### Mean nearest-neighbour distance, formation energy, effective electron mass and band gap of crystals of four elements

The table below gives the mean nearest-neighbour distance, formation energy, effective electron mass and band gap of 11 crystals of four elements, calculated with LDA in SIESTA.

\begin{tabular}{lrrrrr}
\hline
crystal & structure & mean nearest-neighbour distance (Å) & formation energy (eV/atom) & electron mass (mₑ) & band gap (eV) \\
\hline
YTaPb2F12 & C222 & 2.096 & -3.4458 & 3.485 & 4.3 \\
KLiTa2O6 & R3 & 2.011 & -3.1010 & 1.073 & 2.8 \\
Li2MgNb2O7 & I4/mmm & 2.001 & -2.8109 & 0.407 & 1.4 \\
ScGa2InO6 & R3 & 1.961 & -2.5475 & 0.297 & 2.9 \\
SrCaSn2O6 & P4/mmm & 2.173 & -2.4903 & 0.200 & 1.4 \\
Ba2BiAsO6 & Fm-3m & 2.125 & -2.3179 & 0.286 & 1.3 \\
Zn3AlInO6 & R3m & 1.931 & -2.2841 & 0.254 & 1.6 \\
YAl2InN4 & C2/m & 2.112 & -1.3843 & 0.483 & 1.9 \\
ZnCdRh4O8 & F-43m & 2.019 & -1.3075 & 0.768 & 0.7 \\
WMoTe3S & Imm2 & 2.608 & -0.3084 & 0.529 & 0.4 \\
AlGaSbP & P3m1 & 2.432 & -0.2646 & 0.194 & 0.3 \\
\hline
\end{tabular}

The largest band gap in the table belongs to YTaPb2F12 (4.3 eV). The smallest band gap belongs to AlGaSbP (0.3 eV). Taken as a whole, the table suggests that a lower formation energy usually accompanies a larger band gap. YAl2InN4 and Li2MgNb2O7 illustrate an exception: the band gap of YAl2InN4 (1.9 eV) is larger than that of Li2MgNb2O7 (1.4 eV), but the formation energy of YAl2InN4 (-1.3843 eV/atom) is higher than that of Li2MgNb2O7 (-2.8109 eV/atom).